# Surface energy and work function: values for films with (010) faces

The following entries cover 17 films with (010) faces. Their surface energy and work function are calculated values, obtained with PBEsol in VASP.

| crystal | crystal structure | film | surface energy (J/m²) | work function (eV) |
|---|---|---|---|---|
| Ba2Sn(010) | Pnma | 8.3 Å | 0.56 | 2.7 |
| Hf4CN3(010) | C2/m | 4.8 Å | 3.44 | 3.6 |
| ScVB2(010) | P2_1/m | 6.1 Å | 2.91 | 3.7 |
| GaNi2Bi(010) | Pmc2_1 | 6.0 Å | 0.68 | 3.9 |
| InSn(010) | C2/m | 6.8 Å | 0.43 | 4.0 |
| Mg3NiC4(010) | Immm | 6.5 Å | 1.37 | 4.1 |
| AlCu(010) | P2_1/m | 5.4 Å | 1.51 | 4.2 |
| TaNb2N3(010) | Cm | 7.3 Å | 3.28 | 4.2 |
| HfCoNiSi2(010) | C2/m | 3.7 Å | 2.40 | 4.6 |
| W2Mo(010) | Fmmm | 11.1 Å | 3.41 | 4.8 |
| CoPtSi2(010) | Pmc2_1 | 5.9 Å | 2.38 | 4.8 |
| PdGe(010) | Pnma | 3.6 Å | 1.14 | 4.8 |
| Al3Ni2Pt(010) | Cmmm | 12.3 Å | 1.77 | 4.8 |
| MoP2(010) | Cmc2_1 | 11.1 Å | 1.57 | 4.8 |
| TaAgW3(010) | Cm | 9.1 Å | 2.70 | 4.8 |
| NiSi(010) | Pmmn | 16.3 Å | 1.91 | 4.9 |
| NiP(010) | Pbca | 3.4 Å | 0.89 | 5.2 |

The surface energy and the work function show no clear relation in this table.